Computed band gaps of crystals of three elements

Below are the band gaps of 12 crystals of three elements. These were computed, not measured. We used LDA as run in the unnamed code. The mean atomic mass came from the formula alone, not from the calculations.

```
crystal                    band gap (eV)  mean atomic mass (u)
BaRh2As2 (I4/mmm)                   0.00                    99
CaZn2Sb2 (P-3m1)                    0.00                    83
Hf2N2O (Cc)                         2.33                    80
Hf2N2O (P2_1/m)                     0.99                    80
SrHfO3 (cubic perovskite)           3.64                    63
Sr2MgAl3 (P6_3/mmc)                 0.00                    47
BaTiO3 (cubic perovskite)           1.83                    47
Al3InN4 (Cm)                        2.41                    31
KNiF3 (cubic perovskite)            1.03                    31
LiNbO3 (P2_1/c)                     3.41                    30
K2TiF6 (P-3m1)                      5.05                    27
Na2CrO4 (Cmcm)                      2.79                    23
```

We saw a tendency in the table. Where the mean atomic mass was higher, the band gap was mostly smaller. SrHfO3 went against this. Its mean atomic mass was higher than that of KNiF3 (63 u against 31 u). Yet its band gap was larger: 3.64 eV against 1.03 eV.